Table of formation energy and mean nearest-neighbour distance for crystals that contain oxygen

The values in this table are formation energy and mean nearest-neighbour distance for 10 crystals that contain oxygen, calculated in SevenNet at the SevenNet-l3i5+D3(BJ) level.

```
crystal             structure  formation energy (eV/atom)  mean nearest-neighbour distance (Å)
BaNaHfNbO6              F-43m                      -2.950                                2.197
ZrHf3O8                  Pmm2                      -3.527                                2.066
Ba2NaTa3O10            P4/mmm                      -2.866                                2.114
AlInO3                   Imma                      -2.297                                1.945
Zr2SiGeO8                  Pm                      -2.665                                1.915
SrHfO3       cubic perovskite                      -3.457                                2.230
HfSnO4                  P-4m2                      -2.594                                2.043
HfZn2GeO6                  R3                      -2.133                                1.949
LaY2ScO6                   R3                      -3.564                                2.178
Zr2HfO6                 P-3m1                      -3.421                                2.197
```

If you compare formation energies and mean nearest-neighbour distances, the crystals with the higher formation energies mostly have the smaller mean nearest-neighbour distances. An example that does not fit is BaNaHfNbO6 against ZrHf3O8: -2.950 eV/atom against -3.527 eV/atom in formation energy, but 2.197 Å against 2.066 Å in mean nearest-neighbour distance, so the mean nearest-neighbour distance of BaNaHfNbO6 is larger. The formation energy is highest for HfZn2GeO6, with -2.133 eV/atom, and lowest for LaY2ScO6, with -3.564 eV/atom.